## Calculated defect formation energy, maximum shift of a host atom and outward shift of the neighbours for point defects in crystals that contain arsenic

We calculated the defect formation energy, maximum shift of a host atom and outward shift of the neighbours of 12 point defects in crystals that contain arsenic with PBEsol, using VASP 6.6.1. The table collects the results.

| crystal | crystal structure | defect | defect formation energy (eV) | max. shift of a host atom (Å) | mean outward shift of neighbours (Å) |
|---|---|---|---|---|---|
| In3Sb2As | P3m1 | In vacancy (next to 1 As and 3 Sb), cell of 23 atoms | 2.3 | 0.48 | -0.463 |
| AlGaSbAs | Pm | Al vacancy (site 2 of 4), cell of 31 atoms | 2.0 | 0.38 | -0.328 |
| Al4Sb3As | Cm | As vacancy, cell of 31 atoms | 3.6 | 0.87 | -0.202 |
| AlInSbAs | R3m | Al-on-In antisite, cell of 28 atoms | -0.2 | 0.14 | -0.134 |
| AlGaInSb2As | Pm | As-on-Sb antisite (site 2 of 4), cell of 24 atoms | -0.4 | 0.15 | -0.121 |
| Ba2AuPtAs2 | P-6m2 | Au-on-Pt antisite, cell of 24 atoms | 0.0 | 0.07 | 0.074 |
| Al8Sb3AsP4 | R3m | Al-on-P antisite (site 2 of 2), cell of 32 atoms | 3.4 | 0.15 | 0.074 |
| GaInSbAs | Pmm2 | Sb-on-In antisite, cell of 32 atoms | 1.3 | 0.19 | 0.109 |
| AlGaIn2As4 | Pmm2 | In-on-As antisite (next to 2 Al and 2 Ga), cell of 32 atoms | 2.5 | 0.21 | 0.143 |
| In2AsP | P-4m2 | In-on-P antisite, cell of 32 atoms | 2.2 | 0.27 | 0.171 |
| CoAs2 | P2_1/c | As-on-Co antisite, cell of 36 atoms | 3.9 | 0.28 | 0.174 |
| Al3InAs3N | Cm | Al vacancy (site 1 of 2), cell of 31 atoms | 3.7 | 0.42 | 0.315 |

The defect formation energy ranges from -0.4 eV for the As-on-Sb antisite in AlGaInSb2As up to 3.9 eV for the As-on-Co antisite in CoAs2. Crystals with a higher defect formation energy mostly have a larger maximum shift of a host atom too. The Al vacancy in AlGaSbAs and the Al-on-P antisite in Al8Sb3AsP4 are one counterexample. The defect formation energy of the Al-on-P antisite in Al8Sb3AsP4 (3.4 eV) is higher than that of the Al vacancy in AlGaSbAs (2.0 eV), but the maximum shift of a host atom of the Al-on-P antisite in Al8Sb3AsP4 (0.15 Å) is smaller than that of the Al vacancy in AlGaSbAs (0.38 Å). The same thing happens with the As-on-Co antisite in CoAs2 and the In vacancy in In3Sb2As. The defect formation energy of the As-on-Co antisite in CoAs2 is higher (3.9 eV against 2.3 eV), but its maximum shift of a host atom, 0.28 Å, is smaller than that of the In vacancy in In3Sb2As, which is 0.48 Å. Neutral defects only, with atoms exchanged with the pure elements.